Here we compare 13 crystals that contain titanium by their density, mean nearest-neighbour distance and formation energy. The values are not measured but calculated, with r2SCAN in the unnamed plane-wave code.

```
crystal,density (g/cm³),mean nearest-neighbour distance (Å),formation energy (eV/atom)
TiHgPt2 (Heusler),15.99,2.7824,-0.491
Ti2VPt (Heusler),9.34,2.7025,-0.605
TiZnRh2 (Heusler),9.59,2.6176,-0.859
Ti4PdPt3Si8 (Pm),7.35,2.4639,-0.494
HfTiTa2Nb2C6 (P3m1),10.44,2.2267,-0.867
TiTa2VC4 (P4/mmm),10.14,2.1799,-0.789
HfTi3CN3 (P4mm),7.59,2.1046,-1.723
Hf3TiO8 (Immm),8.19,2.0149,-3.630
ZrTi2Pb3O9 (Pm),7.78,2.0138,-2.594
ZrHfTi2O8 (C222),5.34,1.9824,-3.502
ZrTi3B8 (P6/mmm),4.94,1.9644,-1.074
Ti3TaO8 (P2/m),5.77,1.9496,-3.235
HfTi2GeO8 (Pmm2),5.79,1.8873,-2.890
```

Looking down the column for formation energy, we find the highest value for TiHgPt2 (−0.491 eV/atom) and the lowest for Hf3TiO8 (−3.630 eV/atom). Crystals with a higher formation energy mostly have a larger mean nearest-neighbour distance as well. The tendency has exceptions. One is ZrTi3B8, which has a higher formation energy than Hf3TiO8 (−1.074 eV/atom against −3.630 eV/atom) but a mean nearest-neighbour distance of 1.9644 Å, smaller than the 2.0149 Å of Hf3TiO8. The mean formation energy is −3.170 eV/atom for the 5 crystals that contain oxygen and −0.863 eV/atom for the rest of the table. These calculations cannot tell us whether every crystal listed can be made in practice, and several exist only on paper.